Table of gap between filled and empty levels and maximum shift of a host atom for 11 silicon interstitials. The calculations were done in VASP with PBEsol.

\begin{tabular}{lrrrr}
\hline
crystal & crystal structure & defect & gap between filled and empty levels (eV) & max. shift of a host atom (Å) \\
\hline
Zn2SiGeN4 & Pc & Si interstitial, cell of 33 atoms & 0.71 & 1.689 \\
BaSi2 & P4\_332 & Si interstitial, cell of 25 atoms & 0.00 & 1.272 \\
YScSi2O7 & C2 & Si interstitial, cell of 34 atoms & 1.43 & 1.261 \\
Li2Si2O5 & Ccc2 & Si interstitial, cell of 37 atoms & 2.33 & 1.034 \\
SiPb6O8 & P6\_3mc & Si interstitial, cell of 31 atoms & 0.40 & 0.849 \\
Mg2SiSnN4 & I-4 & Si interstitial, cell of 33 atoms & 0.91 & 0.731 \\
Mg4SiGeO8 & P3m1 & Si interstitial, cell of 29 atoms & 1.03 & 0.471 \\
Si3N4 & P31c & Si interstitial, cell of 29 atoms & 0.75 & 0.294 \\
Si5GeN8 & Pm & Si interstitial, cell of 29 atoms & 0.92 & 0.270 \\
SiC & P6\_3mc & Si interstitial, cell of 33 atoms & 0.00 & 0.197 \\
Si & R-3m & Si interstitial, +1\% biaxial strain in the (111) plane, cell of 33 atoms & 0.00 & 0.166 \\
\hline
\end{tabular}

We see no clear connection between gap between filled and empty levels and maximum shift of a host atom for these crystals. The maximum shift of a host atom runs from 0.166 Å for the Si interstitial in Si up to 1.689 Å for the Si interstitial in Zn2SiGeN4.